**Films with (11-20) faces: band gap, electron affinity and ionisation energy**

Here are 9 films with (11-20) faces, each with its band gap, electron affinity and ionisation energy as calculated by r2SCAN+D4. The calculations were run in VASP. The crystal structures used here had been relaxed beforehand with a different method, PBE.

```
crystal            crystal structure   film  band gap (eV)  electron affinity (eV)  ionisation energy (eV)
LiCl(11-20)                 wurtzite  7.9 Å            6.7                     1.3                    7.96
Mg3ZnO4(11-20)                  P3m1  8.2 Å            2.8                     2.9                    5.68
MgCd2Te3(11-20)                 P3m1  4.7 Å            2.6                     3.2                    5.85
GaInAsP(11-20)                  P3m1  8.3 Å            1.7                     3.8                    5.51
Ga3Sb2As(11-20)                 P3m1  4.3 Å            1.3                     3.9                    5.19
Ga2InSb2As(11-20)               P3m1  8.8 Å            1.0                     3.9                    4.92
HgCdSe2(11-20)                  P3m1  6.6 Å            1.6                     4.3                    5.95
GaInSb2(11-20)                  P3m1  6.8 Å            0.7                     4.4                    5.11
Si3C(11-20)                     P3m1  6.8 Å            0.3                     4.5                    4.85
```

Of all the crystals in the table, Si3C(11-20) has the largest electron affinity, at 4.5 eV, and LiCl(11-20) has the smallest, at 1.3 eV. There is a general tendency in the table for a larger electron affinity to go along with a smaller band gap. One exception is HgCdSe2(11-20). Its electron affinity of 4.3 eV is larger than the 3.9 eV of Ga2InSb2As(11-20), but its band gap, at 1.6 eV, is larger than that of Ga2InSb2As(11-20), at 1.0 eV.